Calculated effective hole mass and band gap of crystals of space group Pm

The effective hole mass and band gap of 19 crystals of space group Pm were calculated with GLLB-SC in GPAW, and the results are collected in the following table. The calculations were performed on structures relaxed beforehand with PBEsol. Calculations of this kind do not show whether all of these crystals can be made, and some of them exist only on paper.

| crystal | hole mass (mₑ) | band gap (eV) |
|---|---|---|
| Al2Ga2AsP3 | 0.3 | 2.078 |
| Al3InP4 | 0.4 | 2.630 |
| Zn3CdSeS3 | 0.5 | 2.891 |
| Ge4Te3S | 0.1 | 0.440 |
| TaNbSb2O10 | 2.7 | 3.395 |
| ZrSi4GeN8 | 1.6 | 4.540 |
| Al3GaAs2P2 | 0.3 | 2.204 |
| Zn8Cd2TeSeS8 | 0.4 | 1.419 |
| TaNb2VO10 | 2.8 | 3.051 |
| AlGaInB5N8 | 1.0 | 4.087 |
| Si7SnC8 | 0.7 | 2.733 |
| Al2In2SeS3 | 0.5 | 2.496 |
| YAl2Ga4InN8 | 0.9 | 2.692 |
| Pb4SeS3 | 0.1 | 0.829 |
| Mg2Zn2Te3Se | 0.4 | 1.636 |
| Hf2GeN4 | 2.3 | 2.782 |
| Mg5Zn3Cd2Te10 | 0.4 | 2.408 |
| Zn6Cd2TeSeS6 | 0.4 | 1.380 |
| Si5SnC6 | 0.6 | 1.874 |

Band gap and effective hole mass are positively correlated in this set: crystals whose band gap is larger mostly have a larger effective hole mass. This does not apply to every pair. Al3InP4 has a larger band gap than Si5SnC6 (2.630 eV and 1.874 eV) and nevertheless a smaller effective hole mass (0.4 mₑ and 0.6 mₑ). Separating the 6 crystals that contain sulfur from the others gives mean effective hole masses of 0.3 mₑ and 1.1 mₑ, respectively.